## Crystals of space group R-3m, calculated minimum direct gap, volume per atom and density

Values of minimum direct gap, volume per atom and density for 8 crystals of space group R-3m are given below. They were calculated with VASP 6.6.1 at the rSCAN level. Mean atomic masses are given from the formula and are not calculation results.

| crystal | minimum direct gap (eV) | mean atomic mass (u) | volume per atom (Å³) | density (g/cm³) |
|---|---|---|---|---|
| LiHF2 | 9.4 | 11.49 | 8.138 | 2.3 |
| K2MgC2O6 | 4.8 | 20.23 | 11.849 | 2.8 |
| CaSnS2 | 1.5 | 55.73 | 24.123 | 3.8 |
| SiGe | 1.2 | 50.36 | 21.425 | 3.9 |
| KLaTe2 | 2.5 | 108.30 | 39.306 | 4.6 |
| CaPbS2 | 2.1 | 77.85 | 24.843 | 5.2 |
| ZrGeO4 | 2.5 | 37.98 | 10.014 | 6.3 |
| HgPbS2 | 1.1 | 117.98 | 23.696 | 8.3 |

KLaTe2 and LiHF2 mark the two ends of the volume per atom range. The value is 39.306 Å³ for KLaTe2 and 8.138 Å³ for LiHF2. The volume per atom and the mean atomic mass tend to increase together in this table.

An exception: CaPbS2 has a larger volume per atom than HgPbS2 (24.843 Å³ against 23.696 Å³), yet its mean atomic mass of 77.85 u is lower than the 117.98 u of HgPbS2. With 24.123 Å³ and 23.696 Å³, the volumes per atom of CaSnS2 and HgPbS2 nearly match. Their mean atomic masses, 55.73 u and 117.98 u, do not.